Table of outward shift of the neighbours, maximum shift of a host atom, defect formation energy and gap between filled and empty levels for selenium vacancies in crystals that contain selenium

Calculations with PBE in the unnamed plane-wave code were carried out for 13 selenium vacancies in crystals that contain selenium, and the resulting outward shift of the neighbours, maximum shift of a host atom, defect formation energy and gap between filled and empty levels are collected below.

```
crystal      crystal structure                                                                  defect  mean outward shift of neighbours (Å)  max. shift of a host atom (Å)  defect formation energy (eV)  gap between filled and empty levels (eV)
Cd6TeSe2S3                  Cm                              Se vacancy (site 2 of 2), cell of 35 atoms                                 −0.23                           0.86                           2.8                                     0.960
Zn5TeSe3S                 Imm2                              Se vacancy (site 2 of 3), cell of 29 atoms                                 −0.10                           0.77                           3.5                                     1.286
MgZnSe2                   P3m1                    Se vacancy (next to 3 Mg and 1 Zn), cell of 35 atoms                                 −0.34                           0.76                           3.6                                     1.662
Cd3Hg2Se2S3                R3m                             Se vacancy (next to 4 Cd), cell of 39 atoms                                 −0.28                           0.73                           2.6                                     0.238
Zn4SeS3                   Amm2                                            Se vacancy, cell of 47 atoms                                 −0.20                           0.70                           3.1                                     1.648
Tl3AsSe2S                   Cm                                            Se vacancy, cell of 27 atoms                                  0.00                           0.66                           1.4                                     0.504
InCuSe2                  I-42d                                            Se vacancy, cell of 31 atoms                                  0.08                           0.64                           1.9                                     0.092
GaCuSeS                     Cc  Se vacancy, +0.75% biaxial strain in the (001) plane, cell of 31 atoms                                  0.03                           0.62                           2.3                                     0.572
Cu2GeSe3                    Cc                              Se vacancy (site 3 of 3), cell of 35 atoms                                  0.33                           0.58                           1.4                                     0.038
Sc2SeO2                 I4/mmm                                            Se vacancy, cell of 44 atoms                                 −0.09                           0.54                           3.0                                     0.032
Tl3AsSe3                   R3m                                            Se vacancy, cell of 27 atoms                                 −0.10                           0.48                           1.4                                     0.415
In2SeS                       –                                     Se vacancy, sheet, cell of 35 atoms                                 −0.28                           0.34                           2.0                                     0.917
LiSbSe2                 P2_1/m                              Se vacancy (1-fold site), cell of 31 atoms                                 −0.25                           0.31                           1.3                                     0.000
```

A larger gap between filled and empty levels mostly goes with a higher defect formation energy. An exception is seen for the Se vacancy in Tl3AsSe2S and the Se vacancy in Sc2SeO2: the Se vacancy in Tl3AsSe2S has the larger gap between filled and empty levels of the two (0.504 eV against 0.032 eV), yet its defect formation energy is lower (1.4 eV against 3.0 eV). If the table is divided, the 3 crystals that contain zinc give a mean defect formation energy of 3.4 eV, and the others give 2.0 eV.

The energies listed are for neutral defects, with the pure elements as the source and sink of atoms.